Here are degree of spin polarisation near the Fermi level and density of states near the Fermi level for 19 crystals of space group I4/mmm. The calculations used PBE and were carried out in VASP.

```
crystal      degree of spin polarisation (%)  DOS within 0.2 eV of the Fermi level (states/eV per atom)
Mn2Bi2Se2O3                              3.6                                                        0.3
InCo2Ni                                 74.1                                                        1.4
MnPd3                                    5.4                                                        0.9
Fe2Ni3Pt2                               66.6                                                        1.2
SrCaCo2O4                               73.0                                                        0.7
SmZn2Pd2                                87.6                                                        2.5
SrMnIn2                                 14.7                                                        0.8
Nd2CuO4                                 94.2                                                        1.4
BaMn2P2                                 37.8                                                        0.6
Nd2SbO2                                 91.2                                                        1.9
Ce2BiO2                                 85.3                                                        2.1
Ni3Pd                                   79.3                                                        1.7
GdV2Ge2                                  7.8                                                        0.4
Eu2CuO4                                 91.3                                                        1.1
PrAl2Ga2                                56.8                                                        1.1
Co                                      78.8                                                        1.3
LaMnPb2                                 19.1                                                        0.8
YFe2B2                                  45.0                                                        0.7
Fe4CoPt3                                60.6                                                        0.8
```

The density of states near the Fermi level ranges from 0.3 states/eV per atom for Mn2Bi2Se2O3 to 2.5 states/eV per atom for SmZn2Pd2. A higher degree of spin polarisation near the Fermi level tends to go with a higher density of states near the Fermi level.

Compare SrCaCo2O4 with MnPd3. The degree of spin polarisation near the Fermi level of SrCaCo2O4, 73.0 %, is higher than the 5.4 % of MnPd3. The density of states near the Fermi level of SrCaCo2O4, 0.7 states/eV per atom, is lower than the 0.9 states/eV per atom of MnPd3. This goes against the tendency. The 3 crystals that contain palladium have a mean density of states near the Fermi level of 1.7 states/eV per atom. The others have a mean of 1.0 states/eV per atom.